A table of elastic constant C13 and bulk modulus for crystals of space group P3m1

This table lists the elastic constant C13 and bulk modulus of 10 crystals of space group P3m1. The values were calculated with PET-OMat-S in UPET 0.3.1.

```
crystal      C13 (GPa)  bulk modulus (GPa)
AlGa2In3Sb6      19.67               39.70
In4SbAs3         23.15               43.49
In3SbAsP         26.36               44.99
Zn3Hg5SeS7       38.15               52.46
GaAlP2           34.48               79.32
NiAuSnSb         68.77               91.38
Hf3NbFe8         71.36              111.51
CdCo2O3          82.72              112.32
NbSi2C3          92.37              192.47
TiTaNbC3        177.53              280.26
```

Most crystals with a higher elastic constant C13 also show a higher bulk modulus. This does not have to hold for every pair. Comparing Zn3Hg5SeS7 and GaAlP2 shows an exception. The elastic constant C13 is higher for Zn3Hg5SeS7 (38.15 GPa) than for GaAlP2 (34.48 GPa). The bulk modulus, however, is lower for Zn3Hg5SeS7 (52.46 GPa) than for GaAlP2 (79.32 GPa). The highest elastic constant C13 in the table belongs to TiTaNbC3 (177.53 GPa). The lowest elastic constant C13 belongs to AlGa2In3Sb6 (19.67 GPa).